# Outward shift of the neighbours and maximum shift of a host atom of point defects in crystals that contain tungsten

VASP was used to calculate outward shift of the neighbours and maximum shift of a host atom at the rev-vdW-DF2 level for 19 point defects in crystals that contain tungsten, and the table reports the values obtained.

| crystal | crystal structure | defect | mean outward shift of neighbours (Å) | max. shift of a host atom (Å) |
|---|---|---|---|---|
| WMo3Te8 | P-6m2 | Te vacancy (site 3 of 4), cell of 35 atoms | 0.482 | 1.76 |
| HfWSe2S2 | P3m1 | Se vacancy (next to 3 Hf), cell of 23 atoms | 0.214 | 0.49 |
| W2TeSe3 | P3m1 | Se-on-W antisite (next to 3 Se and 3 Te), cell of 24 atoms | 0.195 | 0.54 |
| W4Se7S | P3m1 | S-on-W antisite (site 1 of 4), cell of 36 atoms | 0.079 | 0.16 |
| WC | R3m | W vacancy (site 1 of 2), cell of 27 atoms | 0.055 | 0.16 |
| CrWSe4 | P-6m2 | Cr vacancy, cell of 23 atoms | 0.050 | 0.07 |
| W2Te2SeS | P3m1 | Se-on-S antisite, cell of 24 atoms | 0.034 | 0.03 |
| WMoTe3S | P3m1 | W vacancy, cell of 23 atoms | 0.000 | 0.36 |
| TiWMoS6 | P3m1 | Mo-on-Ti antisite, cell of 36 atoms | -0.007 | 0.03 |
| NbWS4 | Pmma | W-on-Nb antisite, cell of 24 atoms | -0.035 | 0.04 |
| VWS4 | P-6m2 | S vacancy (next to 3 W), cell of 23 atoms | -0.036 | 0.05 |
| NbWSe4 | P-6m2 | W-on-Nb antisite, cell of 24 atoms | -0.040 | 0.08 |
| NbWSe3S | P3m1 | Se vacancy (site 2 of 3), cell of 23 atoms | -0.050 | 0.06 |
| W3MoSe8 | Pmm2 | Se vacancy (site 2 of 4), cell of 23 atoms | -0.081 | 0.10 |
| NbWTeS3 | P3m1 | Te vacancy, +0.8% biaxial strain in the (0001) plane, cell of 23 atoms | -0.085 | 0.11 |
| WMoSe3S | P3m1 | W-on-Se antisite (site 2 of 3), cell of 24 atoms | -0.090 | 0.09 |
| WMoTe2Se2 | P3m1 | W-on-Se antisite (next to 3 Mo), cell of 24 atoms | -0.161 | 0.16 |
| W3MoTe2Se6 | P-6m2 | Mo-on-Te antisite, cell of 36 atoms | -0.178 | 0.19 |
| WMoTe2SeS | P3m1 | W-on-Te antisite (site 1 of 4), cell of 36 atoms | -0.203 | 0.20 |

The largest value of outward shift of the neighbours is found for the Te vacancy in WMo3Te8, the smallest for the W-on-Te antisite in WMoTe2SeS. The two values are 0.482 Å and -0.203 Å. Sorting the entries by maximum shift of a host atom does not produce any recognizable order in outward shift of the neighbours.